## Distance to the site's neighbours, change in volume per atom and maximum gap near the Fermi level of phosphorus-doped crystals

This data set holds 16 phosphorus-doped crystals with their distance to the site's neighbours, change in volume per atom and maximum gap near the Fermi level, all calculated with PBE+D3(BJ) using the unnamed code.

| crystal | crystal structure | defect | mean distance to neighbours (Å) | change in volume (%) | max. gap near the Fermi level (eV) |
|---|---|---|---|---|---|
| GaS | P6_3mc | P-doped, cell of 48 atoms | 2.30 | -0.56 | 1.00 |
| W4SeS7 | P3m1 | P-doped, cell of 48 atoms | 2.41 | -0.77 | 0.55 |
| Sb2Se3 | Pnma | P-doped, cell of 40 atoms | 2.56 | -0.97 | 0.84 |
| WS2 | R3m | P-doped, cell of 36 atoms | 2.43 | -0.99 | 0.79 |
| Mo3TeSeS4 | Cm | P-doped, cell of 45 atoms | 2.41 | -1.01 | 0.56 |
| WMoSe2S2 | Cm | P-doped, cell of 36 atoms | 2.43 | -1.18 | 0.58 |
| WSeS | P-6m2 | P-doped, cell of 24 atoms | 2.40 | -1.19 | 0.44 |
| WTeSe | P6_3mc | P-doped, cell of 24 atoms | 2.41 | -1.36 | 0.21 |
| W2Mo2Se7S | Cm | P-doped, cell of 24 atoms | 2.40 | -1.57 | 0.45 |
| ZrS2 | CdI2 type | P-doped, cell of 27 atoms | 2.58 | -1.60 | 0.34 |
| MoSe2 | P6_3/mmc | P-doped, cell of 24 atoms | 2.40 | -1.64 | 0.35 |
| MoS2 | P6_3/mmc | P-doped, +0.75% biaxial strain in the (0001) plane, cell of 24 atoms | 2.41 | -1.80 | 0.41 |
| MoSeS | R3m | P-doped, −3% biaxial strain in the (0001) plane, cell of 36 atoms | 2.40 | -1.97 | 0.55 |
| MoTe4Br | P-1 | P-doped, cell of 24 atoms | 2.63 | -2.35 | 0.52 |
| Bi3SbTe6 | P1 | P-doped, cell of 30 atoms | 2.74 | -2.60 | 0.22 |
| SnSeS | P3m1 | P-doped, cell of 27 atoms | 2.63 | -2.82 | 0.34 |

Of all entries, P-doped GaS had the largest maximum gap near the Fermi level, at 1.00 eV, and P-doped WTeSe the smallest, at 0.21 eV. In most pairs of crystals, the one with the larger maximum gap near the Fermi level also had the larger change in volume per atom. Not every pair followed it. P-doped MoTe4Br had a larger maximum gap near the Fermi level than P-doped WTeSe (0.52 eV against 0.21 eV), but a change in volume per atom of -2.35 %, which was smaller than the -1.36 % of P-doped WTeSe. P-doped MoSeS compared with P-doped WSeS is an exception too. Although the maximum gap near the Fermi level of P-doped MoSeS is larger (0.55 eV against 0.44 eV), its change in volume per atom is smaller: -1.97 % against -1.19 %.